Each of the 9 crystals that contain barium in the table was calculated with PBEsol using VASP 6.6.1, and the columns give their band gap, transverse speed of sound and refractive index.

```
crystal   structure  band gap (eV)  transverse speed of sound (km/s)  long-wavelength refractive index
BaTeO4       I4_1/a           2.54                               2.1                             1.907
BaSiO3         Amm2           3.03                               3.2                             1.954
KBa2BrO6      Fm-3m           1.56                               2.7                             1.974
Ba3SrO4       Pm-3m           1.95                               2.6                             2.048
Ba2BiPO6      Fm-3m           2.65                               3.1                             2.321
BaS2           C2/c           1.49                               1.9                             2.349
BaSrIN          R3m           1.49                               2.0                             2.470
BaSrHN           Cm           1.81                               2.2                             2.667
Ba3PbSe4      Pm-3m           1.54                               2.0                             2.805
```

Of the crystals listed, BaSiO3 has the highest transverse speed of sound, 3.2 km/s, and BaS2 the lowest, 1.9 km/s. If the crystals are compared in pairs, the one with the higher transverse speed of sound mostly has the larger band gap too.

KBa2BrO6 and BaTeO4 go against this trend. KBa2BrO6 has the higher transverse speed of sound of the two (2.7 km/s against 2.1 km/s), yet its band gap, 1.56 eV, is smaller than that of BaTeO4, 2.54 eV. Among the entries, 5 crystals contain oxygen. Their transverse speed of sound averages 2.7 km/s, while the others average 2.0 km/s.